The table below lists 13 crystals of space group P-3m1 with their transverse speed of sound and elastic constant C12, all of them calculated with PET-MAD-S 1.6 in UPET.

\begin{tabular}{lrr}
\hline
crystal & transverse speed of sound (km/s) & C12 (GPa) \\
\hline
TaNbN2 & 3.95 & 189.20 \\
Zr3Mo3C2N4 & 4.12 & 136.23 \\
SiC5 & 9.58 & 131.88 \\
TiNb2C3 & 4.89 & 120.41 \\
HfMoN2 & 3.64 & 116.12 \\
Lu2InN3 & 3.20 & 88.70 \\
Be2CdN2 & 3.71 & 84.65 \\
AlIn2SbP2 & 2.11 & 56.67 \\
Ag3Bi2PSe6 & 1.71 & 44.52 \\
Mg2CdBi2 & 1.01 & 43.56 \\
SrAl2GaSi & 2.57 & 35.87 \\
Ge3TeS2 & 2.73 & 32.37 \\
KAgI2 & 1.23 & 16.23 \\
\hline
\end{tabular}

There is a tendency here: where the transverse speed of sound is higher, the elastic constant C12 is usually higher too. An exception is Ge3TeS2: its transverse speed of sound is higher than that of Ag3Bi2PSe6 (2.73 km/s against 1.71 km/s), yet its elastic constant C12 is lower (32.37 GPa against 44.52 GPa). TaNbN2 comes out with the highest elastic constant C12 in the table, 189.20 GPa, while KAgI2 has the lowest, 16.23 GPa. Whether all of these crystals can be made is not something this kind of calculation shows, and some of them exist only on paper.